# Crystals that contain lutetium: band gaps

The table lists the band gaps of 14 crystals that contain lutetium, calculated with PBEsol in ABINIT 10.8.3. Structures: relaxed with PBE before the calculations reported here. The mean atomic mass needs no calculation of the crystal. The formula gives it.

| crystal | structure | band gap (eV) | mean atomic mass (u) |
|---|---|---|---|
| LuBO3 | R-3c | 4.81 | 47 |
| LuTaO4 | P2/c | 4.21 | 70 |
| Lu3GaO6 | R3 | 3.58 | 69 |
| LuAl2GaO6 | R3 | 3.57 | 39 |
| LuAlO3 | R3m | 3.45 | 50 |
| LaLuS3 | P3m1 | 1.95 | 82 |
| Li2LuInI6 | Fm-3m | 1.69 | 107 |
| LuNbO4 | P-4m2 | 1.27 | 55 |
| LuSe | rock salt | 0.00 | 127 |
| LuN | rock salt | 0.00 | 94 |
| LuAu | CsCl type | 0.00 | 186 |
| LuS | rock salt | 0.00 | 104 |
| LuHg | CsCl type | 0.00 | 188 |
| LuMg | CsCl type | 0.00 | 100 |

Averaged over the 6 crystals that contain oxygen, the band gap is 3.48 eV, against 0.45 eV for the others. Crystals with a larger band gap mostly have a lower mean atomic mass. LuTaO4 breaks this tendency: its band gap is larger than that of LuAlO3 (4.21 eV against 3.45 eV), yet its mean atomic mass is higher (70 u against 50 u). PBEsol usually gives band gaps smaller than the measured values.